# Crystals of three elements: band gaps

This table covers 9 crystals of three elements. Its columns give the band gaps, computed with PBEsol using GPAW 26.7.0 with local orbitals. The geometries were fixed in advance. They had been relaxed with PBE. The mean atomic mass is not a calculated result. It follows directly from the formula.

```
crystal,mean atomic mass (u),band gap (eV)
NbPO5 (P4/nmm),29,2.95
Ti2GeO6 (C222),29,3.52
Rb2TiCl6 (Fm-3m),48,2.11
CaWO4 (I4_1/a),48,3.83
Ti2AlGa (P4/mmm),48,0.00
Hf2GeO6 (Immm),58,0.61
Mn6PdIr (P-6m2),79,0.00
InTlTe2 (I4/mcm),144,0.49
In3Au3Sb2 (Pmm2),147,0.00
```

4 of the crystals contain oxygen. Their average band gap comes to 2.73 eV. The other crystals average 0.52 eV. Now compare the mean atomic mass with the band gap. Crystals whose mean atomic mass is higher mostly have a smaller band gap. This is a tendency, not a strict rule. Compare CaWO4 with NbPO5. The mean atomic mass is 48 u for CaWO4 and 29 u for NbPO5. The band gap is 3.83 eV for CaWO4 and 2.95 eV for NbPO5. So here the trend breaks, since the band gap of CaWO4 is larger.